**The formation energy and volume per atom of crystals of space group Pnma that contain silicon**

For 12 crystals of space group Pnma that contain silicon, the table gives the formation energy and volume per atom. These are calculated values, obtained with PBE in VASP 6.6.1. The mean atomic mass is included for reference and follows from the formula, not from any calculation.

```
crystal	mean atomic mass (u)	formation energy (eV/atom)	volume per atom (Å³)
Dy3NiSi2	100	-0.745	21.7
HfTaSi	129	-0.693	17.7
LuMnSi	86	-0.561	17.4
TbNiSi	82	-0.803	17.2
HoNiSi	84	-0.831	16.8
HfMoSi	101	-0.702	16.6
TmCoSi	85	-0.759	16.2
LuMnSi2	72	-0.514	15.8
PtWSi	136	-0.281	14.7
TmCo2Si	79	-0.547	14.5
MnIrSi	92	-0.540	14.1
Mn3OsSi3	63	-0.127	13.6
```

The formation energy and the volume per atom tend to move in opposite directions, so a higher formation energy usually comes with a smaller volume per atom. Compare LuMnSi and TmCoSi. The formation energy is higher for LuMnSi (−0.561 eV/atom against −0.759 eV/atom), but the volume per atom of LuMnSi is larger (17.4 Å³ against 16.2 Å³), contrary to the trend.

Dy3NiSi2 and HoNiSi also go against the tendency. The formation energy of Dy3NiSi2 is higher (−0.745 eV/atom against −0.831 eV/atom), but its volume per atom (21.7 Å³) is larger than that of HoNiSi (16.8 Å³). With almost equal formation energy (−0.745 eV/atom for Dy3NiSi2, −0.759 eV/atom for TmCoSi), these two still differ clearly in volume per atom: 21.7 Å³ against 16.2 Å³. The mean formation energy is −0.793 eV/atom for the 3 crystals that contain nickel and −0.525 eV/atom for all others.

Calculated with PBE, volumes are usually a bit too large. The densities are correspondingly a bit too low.